## Films with (0001) faces: electron affinity, minimum direct gap and mean nearest-neighbour distance

The electron affinity, minimum direct gap and mean nearest-neighbour distance given here for 7 films with (0001) faces came from PBE+D3(BJ) calculations run in CP2K.

```
crystal       crystal structure    film  electron affinity (eV)  minimum direct gap (eV)  mean nearest-neighbour distance (Å)
SnO2(0001)               P3_121  10.4 Å                    5.68                    1.567                                1.965
Si3N4(0001)              P6_3/m   7.3 Å                    4.05                    2.042                                1.681
Ge3N4(0001)              P6_3/m   4.7 Å                    5.88                    0.317                                1.806
GeO2(0001)               P3_121   9.6 Å                    4.67                    3.599                                1.751
AlGaO3(0001)                R-3   8.8 Å                    3.08                    3.526                                1.870
SiO2(0001)               P3_221   9.1 Å                    4.65                    4.008                                1.596
In2O3(0001)                R-3c   9.7 Å                    5.25                    1.292                                2.109
```

Where the minimum direct gap was larger, the electron affinity was mostly smaller. Not every pair followed it. GeO2(0001) had a larger minimum direct gap than Si3N4(0001) (3.599 eV against 2.042 eV), but an electron affinity of 4.67 eV, which was larger than the 4.05 eV of Si3N4(0001). Likewise, SiO2(0001) had a larger minimum direct gap than AlGaO3(0001), 4.008 eV compared with 3.526 eV. Its electron affinity, at 4.65 eV, was nevertheless larger than the 3.08 eV recorded for AlGaO3(0001). The minimum direct gap was largest for SiO2(0001) and smallest for Ge3N4(0001), with values of 4.008 eV and 0.317 eV.